Table of maximum atomic spin moment and gap between filled and empty levels for point defects in crystals that contain chromium

This table covers 12 point defects in crystals that contain chromium. For each one it gives the maximum atomic spin moment and gap between filled and empty levels. We calculated these with PBE, using CP2K.

<table>
<tr><th>crystal</th><th>crystal structure</th><th>defect</th><th>max. spin moment of an atom (μB)</th><th>gap between filled and empty levels (eV)</th></tr>
<tr><td>CrAgSe2</td><td>R3m</td><td>Cl-doped, cell of 28 atoms</td><td>3.47</td><td>0.000</td></tr>
<tr><td>CrInH2O4</td><td>Pm</td><td>Cr-on-In antisite, cell of 32 atoms</td><td>3.14</td><td>1.218</td></tr>
<tr><td>CrCuGe2O6</td><td>R3</td><td>Ti-doped, cell of 40 atoms</td><td>3.25</td><td>0.000</td></tr>
<tr><td>CrAuS2</td><td>R-3m</td><td>Au vacancy, cell of 27 atoms</td><td>3.23</td><td>0.000</td></tr>
<tr><td>Cr4AlCuS8</td><td>F-43m</td><td>S vacancy (next to 1 Al and 3 Cr), cell of 27 atoms</td><td>3.41</td><td>0.441</td></tr>
<tr><td>CrBiO3</td><td>R32</td><td>O vacancy (2-fold site), cell of 29 atoms</td><td>3.11</td><td>0.225</td></tr>
<tr><td>CrAuO2</td><td>R-3m</td><td>Cr-on-Au antisite, cell of 28 atoms</td><td>4.30</td><td>0.225</td></tr>
<tr><td>CaCrO4</td><td>I4_1/amd</td><td>Cr-on-Ca antisite, cell of 36 atoms</td><td>3.50</td><td>0.398</td></tr>
<tr><td>CrGeTe3</td><td>–</td><td>16.7% V, sheet</td><td>3.62</td><td>0.034</td></tr>
<tr><td>CrF3</td><td>R-3c</td><td>Cr vacancy, cell of 31 atoms</td><td>2.98</td><td>0.192</td></tr>
<tr><td>NaCrSe2</td><td>R-3m</td><td>V-doped, cell of 28 atoms</td><td>3.39</td><td>0.000</td></tr>
<tr><td>MgCr2O4</td><td>I4_1/amd</td><td>Cr-on-Mg antisite, cell of 28 atoms</td><td>3.73</td><td>0.055</td></tr>
</table>

The maximum atomic spin moment does not tell us much about the gap between filled and empty levels in this table. There is no clear pattern.